On the band gap, mean nearest-neighbour distance and density of crystals of space group P6_3

We consider here 9 crystals of space group P6_3, whose band gap, mean nearest-neighbour distance and density were computed with PBEsol in VASP and are listed in the table that follows. With PBEsol, calculated band gaps tend to fall below the measured values.

| crystal | band gap (eV) | mean nearest-neighbour distance (Å) | density (g/cm³) |
|---|---|---|---|
| CsAlSiO4 | 4.7 | 1.8612 | 3.71 |
| KIO3 | 4.4 | 1.9812 | 2.93 |
| LuH3O3 | 3.8 | 1.1719 | 6.70 |
| NaIO3 | 3.7 | 1.9249 | 4.07 |
| SbCl3 | 3.1 | 2.4105 | 3.14 |
| SbBr3 | 2.0 | 2.5989 | 4.44 |
| CuIO3 | 1.2 | 1.8789 | 5.60 |
| SbI3 | 1.0 | 2.9143 | 5.28 |
| Si3Sb4 | 0.0 | 2.6300 | 4.30 |

At 4.7 eV, the band gap of CsAlSiO4 is the largest in the table, whereas that of Si3Sb4, at 0.0 eV, is the smallest. In most cases, the crystal with the larger mean nearest-neighbour distance of a given pair is the one with the smaller band gap.

Compare KIO3 with CuIO3. With 1.9812 Å against 1.8789 Å, KIO3 has a larger mean nearest-neighbour distance, yet its band gap of 4.4 eV is larger than the 1.2 eV of CuIO3. A mean band gap of 3.6 eV is found for the 5 crystals that contain oxygen, and one of 1.5 eV for the remaining crystals. In the series SbCl3 3.1 eV, SbBr3 2.0 eV, SbI3 1.0 eV, only one element changes, moving down a group of the periodic table, and the band gap falls at each step.